### The effective hole mass and minimum direct gap of crystals that contain zinc, calculated

Calculated values of effective hole mass and minimum direct gap follow for 17 crystals that contain zinc. Method: LDA. Program: CP2K. Before these calculations, each structure was relaxed using PBE. Mean atomic mass is not a calculated result. It follows from the formula.

\begin{tabular}{lrrr}
\hline
crystal & hole mass (mₑ) & mean atomic mass (u) & minimum direct gap (eV) \\
\hline
Zn2Cd4Se3S3 (P3m1) & 0.189 & 76 & 0.3 \\
Zn4TeSeS2 (Cm) & 0.232 & 67 & 0.7 \\
MgZn4Se4S (R3m) & 0.255 & 63 & 1.1 \\
MgZnSe2 (R3m) & 0.267 & 62 & 1.3 \\
ZnO (P6\_3mc) & 0.324 & 41 & 0.6 \\
ZnS (P6\_3mc) & 0.349 & 49 & 1.7 \\
ZnS (R3m) & 0.350 & 49 & 1.8 \\
Mg5ZnSe6 (R3) & 0.419 & 55 & 1.9 \\
MgZn7O8 (R3m) & 0.452 & 38 & 0.7 \\
ZnPb2Te2S (P3m1) & 0.465 & 128 & 0.8 \\
Mg2ZnCdO4 (Pm) & 0.709 & 36 & 1.0 \\
Zn3Ga2O6 (R3m) & 0.844 & 39 & 0.8 \\
Sc2ZnO4 (spinel) & 0.928 & 31 & 2.8 \\
LaZnTlMoO6 (F-43m) & 1.093 & 60 & 1.9 \\
Ca2ZnCdO4 (Pm) & 1.322 & 40 & 1.5 \\
V2Zn2O7 (C2/m) & 1.806 & 31 & 2.4 \\
V2ZnO6 (C2) & 2.184 & 29 & 2.4 \\
\hline
\end{tabular}

A higher mean atomic mass tends to go with a smaller effective hole mass, though not in every case. ZnPb2Te2S goes against this. Its mean atomic mass is higher than that of ZnO (128 u against 41 u), yet its effective hole mass is larger (0.465 mₑ against 0.324 mₑ). LaZnTlMoO6 is another exception. It has the higher mean atomic mass (60 u against 38 u for MgZn7O8), yet its effective hole mass is larger, at 1.093 mₑ against 0.452 mₑ. The 9 crystals that contain oxygen have a mean effective hole mass of 1.074 mₑ. The others average 0.316 mₑ.